### Crystals that contain germanium: product of resistivity and mean free path and Poisson's ratio

The table lists the product of resistivity and mean free path and Poisson's ratio of 10 crystals that contain germanium, calculated with PBEsol in Quantum ESPRESSO.

| crystal | resistivity × mean free path (×10⁻¹⁶ Ω m²) | Poisson's ratio |
|---|---|---|
| PdRuGe (half-Heusler) | 7.4 | 0.3721 |
| PdSiGe (I-4m2) | 8.1 | 0.4556 |
| RuWGe2 (Heusler) | 6.2 | 0.4020 |
| VSiGe (I4mm) | 12.3 | 0.1923 |
| PdPtGe (I-4m2) | 11.3 | 0.3869 |
| PtWGe2 (Heusler) | 15.2 | 0.3312 |
| IrWGe2 (Heusler) | 9.6 | 0.3640 |
| WSiGe (I4mm) | 43.0 | 0.1868 |
| Ni3Ge (Cu3Au type) | 25.2 | 0.3036 |
| MoSiGe (I4mm) | 55.1 | 0.1696 |

The product of resistivity and mean free path is largest for MoSiGe (55.1 ×10⁻¹⁶ Ω m²) and smallest for RuWGe2 (6.2 ×10⁻¹⁶ Ω m²). For most crystals in the table, a higher Poisson's ratio corresponds to a smaller product of resistivity and mean free path. PdSiGe has a higher Poisson's ratio than PdRuGe (0.4556 against 0.3721), but its product of resistivity and mean free path is larger (8.1 ×10⁻¹⁶ Ω m² against 7.4 ×10⁻¹⁶ Ω m²). The mean product of resistivity and mean free path is 29.6 ×10⁻¹⁶ Ω m² for the 4 crystals that contain silicon and 12.5 ×10⁻¹⁶ Ω m² for all other crystals in the table.